### Crystals that contain silver: calculated band gaps

For 9 crystals that contain silver, the band gaps were calculated with HSE06@PBE, using GPAW 26.7.0. The results are given in the table below. Before these calculations, the structures were relaxed with PBEsol. The mean atomic mass is not a result of the calculations, but follows directly from the formula.

```
crystal                    band gap (eV)  mean atomic mass (u)
InAgAsCl (I2_12_12_1)                0.9                  83.3
K4AgAuAs2 (C2/m)                     1.7                  76.4
GaAgSeS (P-4)                        1.7                  72.2
BaAgF3 (cubic perovskite)            1.9                  60.4
GaAgO2 (P6_3/mmc)                    1.9                  52.4
Mg2Ag2CS (P4mm)                      1.1                  51.4
AlGaAg6F12 (R-3m)                    2.5                  48.6
LiAgCO3 (P2_1)                       3.4                  29.1
Na3AgH4O4 (Cm)                       2.8                  20.4
```

The mean atomic mass broadly runs against the band gap: where the band gap is larger, the mean atomic mass is mostly lower. One exception concerns BaAgF3 and Mg2Ag2CS. The band gap is larger for BaAgF3 (1.9 eV) than for Mg2Ag2CS (1.1 eV), while the mean atomic mass of BaAgF3, at 60.4 u, is higher than that of Mg2Ag2CS, at 51.4 u. The mean band gap is 2.7 eV for the 3 crystals that contain oxygen and 1.6 eV for the others. The band gap is largest for LiAgCO3, at 3.4 eV, and smallest for InAgAsCl, at 0.9 eV.